Calculated density and volume per atom for crystals that contain titanium

For 11 crystals that contain titanium, the density and volume per atom were calculated with WC. The calculations were done in SIESTA. The table shows the results. The mean atomic mass depends only on the chemical formula. It is therefore not a calculated property.

```
crystal     structure  density (g/cm³)  mean atomic mass (u)  volume per atom (Å³)
TiO2           P3_121              2.3                 26.62                 19.47
Y2HfTiO7         C2/m              5.1                 46.92                 15.29
Hf2TiN3          Immm             11.4                 74.48                 10.88
HfTi5C3N3          Pm              6.8                 41.32                 10.11
Ba3Ti2SnO9     P4/mmm              6.5                 51.36                 13.20
Hf3Ti4N7         C2/m              9.4                 58.93                 10.36
Zr2TiGeO8        Pmmm              5.2                 35.91                 11.41
Ba2ZrTiO6      P4/mmm              6.2                 50.97                 13.70
Hf2TiN3          C2/m             11.4                 74.48                 10.88
Zr2Hf2TiN5       R-3m              9.7                 65.73                 11.26
TiFe        CsCl type              6.9                 51.86                 12.47
```

In most cases, a larger volume per atom goes with a lower density. Comparing Zr2Hf2TiN5 and HfTi5C3N3 shows an exception. The volume per atom is larger for Zr2Hf2TiN5 (11.26 Å³) than for HfTi5C3N3 (10.11 Å³). The density, however, is higher for Zr2Hf2TiN5 (9.7 g/cm³) than for HfTi5C3N3 (6.8 g/cm³).

Why is Zr2Hf2TiN5 denser than HfTi5C3N3, even with its larger volume per atom? The answer lies in the atomic masses. On average the atoms of Zr2Hf2TiN5 weigh 65.73 u. Those of HfTi5C3N3 weigh 41.32 u. The heavier atoms outweigh the extra volume. A mean volume per atom of 14.61 Å³ is found for the 5 crystals that contain oxygen. The remaining crystals give a mean of 10.99 Å³. The volume per atom ranges from 10.11 Å³ for HfTi5C3N3 to 19.47 Å³ for TiO2.